Density of states near the Fermi level, net spin moment per atom and degree of spin polarisation near the Fermi level of crystals of three elements

Here 10 crystals of three elements are set side by side by their density of states near the Fermi level, net spin moment per atom and degree of spin polarisation near the Fermi level. Every value was computed with rSCAN using VASP. These calculations started from structures already relaxed with PBEsol.

```
crystal                    DOS within 0.2 eV of the Fermi level (states/eV per atom)  net moment per atom (μB)  degree of spin polarisation (%)
Nb4CrN5 (P-6m2)                                                                 0.24                       0.1                            59.61
TiNbO4 (I-4m2)                                                                  0.45                       0.1                            73.05
TiTaO4 (Cmmm)                                                                   0.45                       0.1                            72.98
VWN2 (P3m1)                                                                     0.57                       0.2                            59.21
RuPbO3 (cubic perovskite)                                                       0.28                       0.4                            45.41
CrFeSi2 (P2_1)                                                                  0.56                       0.5                            43.46
CoCu2Ag (R-3m)                                                                  0.50                       0.5                            47.47
Pr2CuO4 (I4/mmm)                                                                1.78                       0.5                            96.04
LaMn2Ge2 (I4/mmm)                                                               0.77                       1.3                             9.43
FeCoPt (C2/m)                                                                   0.77                       1.7                            65.26
```

In most cases, the crystals with the higher density of states near the Fermi level are also the ones with the larger net spin moment per atom. The trend does not always hold. VWN2 has a higher density of states near the Fermi level than CoCu2Ag (0.57 states/eV per atom against 0.50 states/eV per atom), yet its net spin moment per atom is smaller: 0.2 μB compared with 0.5 μB.